Maximum atomic spin moment and maximum gap near the Fermi level in a set of arsenic-doped crystals

Using VASP 6.6.1 with PBEsol, the maximum atomic spin moment and maximum gap near the Fermi level of 10 arsenic-doped crystals were calculated, and they are listed in the following table.

| crystal | crystal structure | defect | max. spin moment of an atom (μB) | max. gap near the Fermi level (eV) |
|---|---|---|---|---|
| KTaO3 | cubic perovskite | As-doped, cell of 40 atoms | 0.36 | 0.51 |
| CaFeP2O7 | P-1 | As-doped, cell of 44 atoms | 3.60 | 0.57 |
| Ba2TiSnO6 | Amm2 | As-doped, cell of 30 atoms | 0.35 | 0.66 |
| NaInSe2 | R-3m | As-doped, cell of 28 atoms | 0.16 | 0.79 |
| LiInO2 | R-3m | As-doped, cell of 28 atoms | 0.27 | 1.06 |
| Al2SeS | – | As-doped, sheet, cell of 32 atoms | 0.22 | 1.17 |
| La2TaNbO8 | C2 | As-doped, cell of 24 atoms | 0.33 | 1.23 |
| HfGeO4 | P6_3mc | As-doped, cell of 36 atoms | 0.37 | 2.06 |
| La3YO6 | P3m1 | As-doped, cell of 30 atoms | 0.29 | 2.25 |
| KBe2BO3F2 | R32 | As-doped, cell of 36 atoms | 0.37 | 2.78 |

Comparing the maximum gap near the Fermi level with the maximum atomic spin moment across the table reveals no clear pattern. As-doped KBe2BO3F2 has the largest maximum gap near the Fermi level in the table, 2.78 eV, and As-doped KTaO3 has the smallest, 0.51 eV.